**Computed minimum direct gaps of crystals with the rock-salt structure**

For 8 crystals with the rock-salt structure, the table gives the minimum direct gaps calculated with revPBE in GPAW. All calculations start from structures relaxed with PBEsol. No calculation is involved in the mean atomic mass, which is taken from the formula.

```json
[
  {"crystal": "PbSe", "mean atomic mass (u)": 143.09, "minimum direct gap (eV)": 0.35},
  {"crystal": "PbS", "mean atomic mass (u)": 119.63, "minimum direct gap (eV)": 0.32},
  {"crystal": "KBr", "mean atomic mass (u)": 59.50, "minimum direct gap (eV)": 4.67},
  {"crystal": "NaBr", "mean atomic mass (u)": 51.45, "minimum direct gap (eV)": 4.40},
  {"crystal": "LiBr", "mean atomic mass (u)": 43.42, "minimum direct gap (eV)": 5.28},
  {"crystal": "NaCl", "mean atomic mass (u)": 29.22, "minimum direct gap (eV)": 5.49},
  {"crystal": "KH", "mean atomic mass (u)": 20.05, "minimum direct gap (eV)": 3.66},
  {"crystal": "LiF", "mean atomic mass (u)": 12.97, "minimum direct gap (eV)": 9.32}
]
```

Minimum direct gap ranges from 0.32 eV for PbS to 9.32 eV for LiF. Minimum direct gap and mean atomic mass tend to move in opposite directions here: a higher mean atomic mass mostly comes with a smaller minimum direct gap. Compared with KH, KBr has the higher mean atomic mass (59.50 u against 20.05 u), yet its minimum direct gap, at 4.67 eV against 3.66 eV, is larger.